For 9 crystals that contain zinc, the bulk modulus and Poisson's ratio were computed with SevenNet-0+D3(BJ) in SevenNet. The table shows them. The mean atomic mass in the table is not a calculated result. It follows from the formula.

```
crystal	mean atomic mass (u)	bulk modulus (GPa)	Poisson's ratio
Zn4Si3GeN8 (P1)	33	196.94	0.28
MgZnAl4O8 (F-43m)	23	188.80	0.29
ZnSnN2 (P2_1/c)	53	129.78	0.33
Zn5SeS4 (Imm2)	53	73.90	0.33
SrZnNF (P4/nmm)	47	69.81	0.31
Mg2Zn3Cd2Se7 (R3m)	73	54.13	0.37
ZnCdTe2 (Cm)	108	43.75	0.38
ZnCd2HgTe4 (Cm)	125	41.25	0.40
ZnIn2Se4 (Ama2)	87	35.54	0.32
```

Of the crystals in the table, ZnCd2HgTe4 has the highest Poisson's ratio, 0.40, and Zn4Si3GeN8 the lowest Poisson's ratio, 0.28. There is a tendency for the mean atomic mass to be higher in crystals whose Poisson's ratio is higher. Compare ZnSnN2 with ZnIn2Se4: Poisson's ratio 0.33 against 0.32, mean atomic mass 53 u against 87 u. The Poisson's ratio of ZnSnN2 is higher, and still its mean atomic mass is lower. The 3 crystals that contain cadmium have a mean Poisson's ratio of 0.38. For the others the mean is 0.31.